# Degree of spin polarisation near the Fermi level and maximum atomic spin moment across crystals that contain cobalt

SIESTA 5.4.2 calculations with LDA give the degree of spin polarisation near the Fermi level and maximum atomic spin moment of the 6 crystals that contain cobalt listed here. Geometries come from an earlier relaxation with PBE. The column of mean atomic mass follows directly from each formula.

```json
[
  {"crystal": "MnCoNiPt (Pmmm)", "degree of spin polarisation (%)": 8, "mean atomic mass (u)": 91.9, "max. spin moment of an atom (μB)": 2.90},
  {"crystal": "GaInCo2Cu2 (P-6m2)", "degree of spin polarisation (%)": 42, "mean atomic mass (u)": 71.6, "max. spin moment of an atom (μB)": 0.95},
  {"crystal": "InTlCo2Cu2 (P-6m2)", "degree of spin polarisation (%)": 46, "mean atomic mass (u)": 94.0, "max. spin moment of an atom (μB)": 1.16},
  {"crystal": "Fe5Co2Ni3 (P4/mmm)", "degree of spin polarisation (%)": 58, "mean atomic mass (u)": 57.3, "max. spin moment of an atom (μB)": 2.66},
  {"crystal": "Fe5Co2Pd3 (P4/mmm)", "degree of spin polarisation (%)": 66, "mean atomic mass (u)": 71.6, "max. spin moment of an atom (μB)": 3.01},
  {"crystal": "MgCoGe2N4 (Cm)", "degree of spin polarisation (%)": 71, "mean atomic mass (u)": 35.6, "max. spin moment of an atom (μB)": 1.79}
]
```

Degree of spin polarisation near the Fermi level and mean atomic mass tend to move in opposite directions across the table. The trend does not hold for InTlCo2Cu2 and MnCoNiPt: with a higher degree of spin polarisation near the Fermi level (46 % against 8 %), InTlCo2Cu2 has a higher mean atomic mass (94.0 u against 91.9 u). The degree of spin polarisation near the Fermi level is highest for MgCoGe2N4, at 71 %, and lowest for MnCoNiPt, at 8 %.